What follows is a table of 6 crystals with the rock-salt structure, each given with its mean nearest-neighbour distance and minimum direct gap. None of these figures was measured: they come from calculations with PW91, carried out in VASP 6.6.1.

```
crystal	mean nearest-neighbour distance (Å)	minimum direct gap (eV)
LiF	2.03	8.9
KF	2.70	6.1
CaTe	3.19	2.6
SrTe	3.36	2.5
MgSe	2.75	2.4
BaTe	3.53	2.0
```

Of all the entries, BaTe shows the largest mean nearest-neighbour distance and LiF the smallest: 3.53 Å against 2.03 Å. Broadly speaking, minimum direct gap and mean nearest-neighbour distance move in opposite directions in this table.

The tendency does not hold everywhere. For CaTe, the minimum direct gap is 2.6 eV, above the 2.4 eV of MgSe, but the mean nearest-neighbour distance of CaTe, 3.19 Å, is larger than that of MgSe, 2.75 Å. In the series CaTe 3.19 Å, SrTe 3.36 Å, BaTe 3.53 Å, only one element changes, moving down a group of the periodic table, and the mean nearest-neighbour distance rises at every step.